For 11 films that contain arsenic, we calculated the minimum direct gap and ionisation energy with PBE0@PBE, using GPAW, and the results are collected in the table below. Before these calculations, the structures had been relaxed with PBE.

| crystal | crystal structure | film | minimum direct gap (eV) | ionisation energy (eV) |
|---|---|---|---|---|
| Al2Ga2InAs5(010) | Cm | 4.1 Å | 3.1 | 6.123 |
| Al2Ga3As5(100) | Imm2 | 4.1 Å | 3.1 | 6.175 |
| Al3As2P(11-20) | P3m1 | 8.0 Å | 2.8 | 6.269 |
| AlIn2AsP2(11-20) | P3m1 | 8.3 Å | 2.7 | 6.080 |
| Ga3As2P(100) | Imm2 | 8.0 Å | 2.7 | 5.847 |
| AlInAs2(11-20) | R3m | 8.4 Å | 2.5 | 5.864 |
| Al3Ga2As5(100) | Imm2 | 8.1 Å | 2.4 | 5.955 |
| GaAs(110) | zinc blende | 8.1 Å | 2.4 | 5.686 |
| Ga3AlAs4(11-20) | P3m1 | 6.1 Å | 2.2 | 6.096 |
| BaGa2As2(010) | P2_1/c | 10.1 Å | 1.9 | 4.676 |
| CaCd2As2(11-20) | P-3m1 | 8.9 Å | 1.5 | 4.905 |

Al2Ga2InAs5(010) and Ga3AlAs4(11-20) have nearly the same ionisation energy (6.123 eV and 6.096 eV), but their minimum direct gap differs clearly, at 3.1 eV and 2.2 eV. The ionisation energy and the minimum direct gap largely move together, so a higher ionisation energy mostly comes with a larger minimum direct gap. Compare Ga3AlAs4(11-20) with Ga3As2P(100). The ionisation energy is higher for Ga3AlAs4(11-20) (6.096 eV against 5.847 eV), but the minimum direct gap of Ga3AlAs4(11-20) is smaller (2.2 eV against 2.7 eV).